Change in volume per atom, substitution energy, density of states near the Fermi level and distance to the site's neighbours of point defects in crystals that contain cobalt

We report here the change in volume per atom, substitution energy, density of states near the Fermi level and distance to the site's neighbours of 7 point defects in crystals that contain cobalt, as calculated at the r2SCAN+rVV10 level in the unnamed plane-wave code.

```
crystal	crystal structure	defect	change in volume (%)	substitution energy (eV)	DOS within 0.4 eV of the Fermi level (states/eV per atom)	mean distance to neighbours (Å)
CoSi2	fluorite	Au-doped, cell of 24 atoms	3.802	1.827	0.247	2.4989
MnCo2Si	Heusler	Sb-doped, cell of 32 atoms	2.736	1.728	0.285	2.5067
Co4RuSi10	Immm	Pd-doped, cell of 30 atoms	2.153	0.395	0.335	2.4655
AlFeCo2	Heusler	Ir-doped, cell of 32 atoms	1.568	-0.519	0.328	2.5118
Co	hcp	Ge-doped, cell of 36 atoms	1.076	-0.064	0.819	2.5014
Hf4Co7Ge6	Im-3m	Ir-doped, cell of 34 atoms	0.953	-1.073	0.460	2.5310
CoSn2	I4/mcm	Sb-doped, cell of 24 atoms	0.128	0.215	0.476	3.1269
```

A higher density of states near the Fermi level is, on the whole, accompanied by a smaller change in volume per atom. This tendency is not without exceptions. Pd-doped Co4RuSi10 has a higher density of states near the Fermi level than Ir-doped AlFeCo2 (0.335 states/eV per atom against 0.328 states/eV per atom), yet its change in volume per atom is larger (2.153 % against 1.568 %). Only neutral defects are considered, and atoms are taken from or returned to the pure elements.